Calculated band gaps for crystals of space group Pnma that contain oxygen

The table lists the band gaps of 6 crystals of space group Pnma that contain oxygen, calculated with r2SCAN+D3(BJ) in VASP. Relaxation of the structures was done earlier with PBE, not with the method used here. Mean atomic mass is fixed by the formula and is not a result of the calculations.

```
crystal  band gap (eV)  mean atomic mass (u)
CaCO3              5.4                  20.0
MgSiO3             6.3                  20.1
BaCO3              4.8                  39.5
LaInO3             3.3                  60.3
CdSnO3             1.3                  55.8
In2O3              0.5                  55.5
```

Mean atomic mass and band gap mostly run opposite: a higher mean atomic mass usually comes with a smaller band gap. One exception is LaInO3 compared with In2O3: a higher mean atomic mass (60.3 u against 55.5 u), but a larger band gap (3.3 eV against 0.5 eV).